Films with (11-20) faces: electron affinity, mean nearest-neighbour distance and ionisation energy

Here we collect 19 films with (11-20) faces and list their electron affinity, mean nearest-neighbour distance and ionisation energy. All values were calculated with r2SCAN+rVV10, using the unnamed plane-wave code.

```
crystal,crystal structure,film,electron affinity (eV),mean nearest-neighbour distance (Å),ionisation energy (eV)
BaNiF6(11-20),R-3m,3.7 Å,6.61,1.89,8.7
LiTaO3(11-20),R3c,7.8 Å,3.75,1.90,7.3
Cs2TiBr3Cl3(11-20),R3m,11.1 Å,4.88,2.67,6.8
Y2ZnNiO6(11-20),R-3,8.1 Å,5.90,1.94,6.6
MgCdS2(11-20),P3m1,12.2 Å,3.74,2.43,6.5
MgZn3O4(11-20),P3m1,8.2 Å,3.86,1.92,5.9
Al2PN(11-20),P3m1,5.2 Å,3.75,1.96,5.6
ZnInAsTe(11-20),R3m,8.6 Å,3.88,2.52,5.3
HgZnTe2(11-20),R3m,6.8 Å,3.88,2.65,5.3
Al4SbAsP2(11-20),R3m,10.0 Å,4.51,2.39,5.2
MgCN2(11-20),P6_3/mmc,4.9 Å,1.92,1.43,5.1
ScInN2(11-20),–,"7 Å, Sc at the surface",3.09,2.06,4.7
SnPbSeS(11-20),R3m,8.5 Å,3.40,2.69,4.6
ZrZnN2(11-20),P3m1,9.8 Å,2.00,1.97,4.5
SnPb2Se3(11-20),P-3m1,8.5 Å,3.48,2.80,4.5
TlBiTe2(11-20),–,"11 Å, Bi at the surface",4.26,3.11,4.4
NaCoO2(11-20),R-3m,10.1 Å,3.16,1.98,3.7
SrCaCu2P2(11-20),P-3m1,8.0 Å,2.59,2.47,3.5
LaY4N5(11-20),R-3m,3.5 Å,1.70,2.17,2.7
```

The electron affinity runs from 1.70 eV for LaY4N5(11-20) up to 6.61 eV for BaNiF6(11-20). On the whole, ionisation energy and electron affinity move in the same direction here. Crystals with a higher ionisation energy mostly show a larger electron affinity. The tendency does not hold everywhere. Take MgCdS2(11-20) and TlBiTe2(11-20): MgCdS2(11-20) has the higher ionisation energy, 6.5 eV against 4.4 eV, but its electron affinity of 3.74 eV is smaller than the 4.26 eV of TlBiTe2(11-20). If we split the table, the 5 crystals that contain nitrogen average 2.49 eV in electron affinity, and the rest average 4.14 eV.